Overview of the calculated work function and density of states near the Fermi level of films that contain copper

Listed below are the work function and density of states near the Fermi level of 17 films that contain copper, as calculated with PBEsol using GPAW. Structural relaxation was carried out with PBE before the calculations reported here.

```json
[
  {"crystal": "Cu2TeSe(11-20)", "crystal structure": "P-6m2", "film": "4.1 Å", "work function (eV)": 4.94, "DOS within 0.2 eV of the Fermi level (states/eV per atom)": 1.001},
  {"crystal": "TiCu(100)", "crystal structure": "P4/nmm", "film": "7.8 Å", "work function (eV)": 3.63, "DOS within 0.2 eV of the Fermi level (states/eV per atom)": 0.986},
  {"crystal": "Ti2AlCu3(11-20)", "crystal structure": "–", "film": "8 Å, Al at the surface", "work function (eV)": 4.38, "DOS within 0.2 eV of the Fermi level (states/eV per atom)": 0.942},
  {"crystal": "CuW(110)", "crystal structure": "P4/mmm", "film": "14.9 Å", "work function (eV)": 4.49, "DOS within 0.2 eV of the Fermi level (states/eV per atom)": 0.818},
  {"crystal": "Cu2Pt(11-20)", "crystal structure": "CdI2 type", "film": "6.7 Å", "work function (eV)": 4.75, "DOS within 0.2 eV of the Fermi level (states/eV per atom)": 0.613},
  {"crystal": "CuO(101)", "crystal structure": "P4_2/mmc", "film": "10.2 Å", "work function (eV)": 5.13, "DOS within 0.2 eV of the Fermi level (states/eV per atom)": 0.605},
  {"crystal": "CuSe2(010)", "crystal structure": "Pnnm", "film": "12.5 Å", "work function (eV)": 5.19, "DOS within 0.2 eV of the Fermi level (states/eV per atom)": 0.521},
  {"crystal": "Cu2Au2SiSn3(010)", "crystal structure": "–", "film": "11 Å, Si at the surface", "work function (eV)": 4.77, "DOS within 0.2 eV of the Fermi level (states/eV per atom)": 0.477},
  {"crystal": "Cu3AuSn4(10-10)", "crystal structure": "P-3m1", "film": "11.0 Å", "work function (eV)": 4.31, "DOS within 0.2 eV of the Fermi level (states/eV per atom)": 0.472},
  {"crystal": "Al4CuPt(110)", "crystal structure": "Cmme", "film": "8.9 Å", "work function (eV)": 4.53, "DOS within 0.2 eV of the Fermi level (states/eV per atom)": 0.415},
  {"crystal": "ZnAl4Cu(100)", "crystal structure": "I422", "film": "12.4 Å", "work function (eV)": 4.36, "DOS within 0.2 eV of the Fermi level (states/eV per atom)": 0.403},
  {"crystal": "AlCu(11-20)", "crystal structure": "WC type", "film": "8.4 Å", "work function (eV)": 4.19, "DOS within 0.2 eV of the Fermi level (states/eV per atom)": 0.386},
  {"crystal": "Cu4PbSb(001)", "crystal structure": "–", "film": "12 Å, Pb at the surface", "work function (eV)": 4.08, "DOS within 0.2 eV of the Fermi level (states/eV per atom)": 0.373},
  {"crystal": "Cu6Pt(100)", "crystal structure": "C2/m", "film": "8.6 Å", "work function (eV)": 4.68, "DOS within 0.2 eV of the Fermi level (states/eV per atom)": 0.373},
  {"crystal": "Cu5Au(001)", "crystal structure": "P2/m", "film": "6.4 Å", "work function (eV)": 4.64, "DOS within 0.2 eV of the Fermi level (states/eV per atom)": 0.333},
  {"crystal": "Al2Cu(110)", "crystal structure": "antifluorite", "film": "16.4 Å", "work function (eV)": 4.57, "DOS within 0.2 eV of the Fermi level (states/eV per atom)": 0.329},
  {"crystal": "ZnCu(110)", "crystal structure": "CsCl type", "film": "10.5 Å", "work function (eV)": 4.82, "DOS within 0.2 eV of the Fermi level (states/eV per atom)": 0.305}
]
```

The highest density of states near the Fermi level in the table is found for Cu2TeSe(11-20), at 1.001 states/eV per atom, and the lowest for ZnCu(110), at 0.305 states/eV per atom. For the crystals in the table, the work function gives no clear indication of the density of states near the Fermi level. A similar work function does not imply a similar density of states near the Fermi level, as the comparison of Ti2AlCu3(11-20) (4.38 eV, 0.942 states/eV per atom) with ZnAl4Cu(100) (4.36 eV, 0.403 states/eV per atom) shows.